## Results for crystals that contain magnesium: transverse speed of sound and elastic constant C44

This memo covers 14 crystals that contain magnesium. For each one the table gives transverse speed of sound and elastic constant C44, as calculated with PET-OMat-S in UPET. These results say nothing about whether each crystal can be made. A few of them exist only on paper.

| crystal | structure | transverse speed of sound (km/s) | C44 (GPa) |
|---|---|---|---|
| MgO | rock salt | 5.804 | 140.0 |
| MgSiO3 | R-3 | 5.674 | 93.5 |
| Mg3P2 | P-3m1 | 3.405 | 28.8 |
| CaMgGe | half-Heusler | 2.918 | 19.4 |
| MgSiAs2 | I-42d | 2.887 | 41.8 |
| Mg2Zn5CdS8 | R3m | 2.706 | 22.0 |
| MgBe3Te4 | P-43m | 2.361 | 31.1 |
| MgTaPt2 | P4/mmm | 2.291 | 104.5 |
| MgZn3Se4 | P3m1 | 2.271 | 19.6 |
| Mg3Cu3SeS5 | P3m1 | 1.974 | 7.6 |
| MgTe | R3m | 1.727 | 9.4 |
| MgCd3Te4 | P-43m | 1.568 | 17.6 |
| Y4MgScOs2 | R-3m | 1.496 | 14.6 |
| YMgAuPb | F-43m | 1.360 | 16.2 |

Sorting by elastic constant C44 mostly sorts by transverse speed of sound as well: crystals with a higher elastic constant C44 generally show a higher transverse speed of sound. MgTaPt2 goes against this: its elastic constant C44 is higher than that of Mg3P2 (104.5 GPa against 28.8 GPa), yet its transverse speed of sound is lower (2.291 km/s against 3.405 km/s). Another exception is MgBe3Te4 compared with CaMgGe. MgBe3Te4 has the higher elastic constant C44 (31.1 GPa against 19.4 GPa), yet its transverse speed of sound of 2.361 km/s is lower than the 2.918 km/s of CaMgGe. The transverse speed of sound is highest for MgO, at 5.804 km/s, and lowest for YMgAuPb, at 1.360 km/s.